### A table of maximum gap near the Fermi level, distance to the site's neighbours and change in volume per atom for tin-doped crystals

The table lists maximum gap near the Fermi level, distance to the site's neighbours and change in volume per atom for 8 tin-doped crystals. All values were obtained from PBE calculations in the unnamed plane-wave code.

| crystal | crystal structure | defect | max. gap near the Fermi level (eV) | mean distance to neighbours (Å) | change in volume (%) |
|---|---|---|---|---|---|
| YAlGaN3 | Cm | Sn-doped, cell of 36 atoms | 2.34 | 2.082 | 2.427 |
| ScAl3C3 | P6_3/mmc | Sn-doped, cell of 56 atoms | 0.38 | 2.183 | 1.082 |
| In2O3 | Pbca | Sn-doped, cell of 40 atoms | 0.58 | 2.132 | 0.701 |
| MgZnO2 | P3m1 | Sn-doped, cell of 48 atoms | 0.62 | 2.273 | 2.088 |
| ScAlGa2N4 | P-42m | Sn-doped, cell of 32 atoms | 1.96 | 2.143 | 3.390 |
| AlGaAsP | I2_12_12_1 | Sn-doped, cell of 32 atoms | 0.70 | 2.628 | 1.665 |
| Al3GaInAs5 | R3m | Sn-doped, cell of 40 atoms | 0.40 | 2.661 | 0.728 |
| GaIn2P3 | Imm2 | Sn-doped, cell of 30 atoms | 0.51 | 2.604 | 1.051 |

We find the smallest maximum gap near the Fermi level for Sn-doped ScAl3C3, 0.38 eV, and the largest for Sn-doped YAlGaN3, 2.34 eV. Crystals with a larger maximum gap near the Fermi level tend to have a larger change in volume per atom as well. Compared with Sn-doped ScAl3C3, Sn-doped In2O3 has a larger maximum gap near the Fermi level (0.58 eV versus 0.38 eV) and yet a smaller change in volume per atom (0.701 % versus 1.082 %).